The table lists the elastic constant C33 and estimated Vickers hardness of 11 crystals of space group R3m, calculated with PET-OMat-S in UPET. The mean atomic mass is not a calculated result but follows from the formula.

| crystal | mean atomic mass (u) | C33 (GPa) | estimated Vickers hardness (GPa) |
|---|---|---|---|
| AlIn3Sb3As | 101 | 62 | 3 |
| In4BSb5 | 108 | 85 | 3 |
| Ga3In4As7 | 85 | 104 | 4 |
| AlGa4Sb2As3 | 77 | 110 | 5 |
| Ga5SbAs4 | 77 | 117 | 5 |
| Ga7Sb2As2P3 | 70 | 124 | 5 |
| Al5Sb2As2P | 56 | 124 | 5 |
| Al6GaSb2As5 | 61 | 124 | 5 |
| Al2AsP | 40 | 148 | 6 |
| Ga3B2P5 | 39 | 235 | 10 |
| AlGa3InN5 | 42 | 457 | 14 |

Where the elastic constant C33 is higher, the estimated Vickers hardness is usually higher as well. Crystals that contain arsenic, 8 in number, average an elastic constant C33 of 114 GPa. The rest average 259 GPa. Of the crystals listed, AlGa3InN5 has the highest elastic constant C33 (457 GPa) and AlIn3Sb3As the lowest elastic constant C33 (62 GPa).